The table below lists the maximum atomic spin moments of 14 crystals that contain nickel, calculated with r2SCAN in the unnamed code. Before these calculations, the structures were relaxed with PBEsol. The column for mean atomic mass needs no calculation, since it follows from the chemical formula.

```
crystal      structure  mean atomic mass (u)  max. spin moment of an atom (μB)
NiPt2Ir2          C2/m                   167                             0.834
FeNi3PtRu3       P-4m2                    91                             2.871
AlIn3Co2Ni2       I4mm                    76                             1.077
MnFeNi3Pd3        Pmmm                    76                             3.932
MnNi6Pt           Pmm2                    75                             3.617
MnFe2Ni6Pd3       Pmm2                    70                             3.748
CoNiCu4           R-3m                    62                             1.889
Co2Ni3Cu2           Cm                    60                             1.979
FeCo2Ni2          C2/m                    58                             2.863
Fe2Ni5            R-3m                    58                             2.791
MnCoNi2           Pmmm                    58                             3.371
CdNi2O4         I4_1/a                    42                             0.850
Li2Co3Ni3C2      P-4m2                    39                             1.489
Ni3SeO6             R3                    35                             1.645
```

The maximum atomic spin moment is largest for MnFeNi3Pd3 and smallest for NiPt2Ir2, with values of 3.932 μB and 0.834 μB. The mean atomic mass does not follow the maximum atomic spin moment in any clear way here. With maximum atomic spin moments of 0.834 μB and 0.850 μB, NiPt2Ir2 and CdNi2O4 are almost alike in this respect, yet their mean atomic masses of 167 u and 42 u are clearly apart.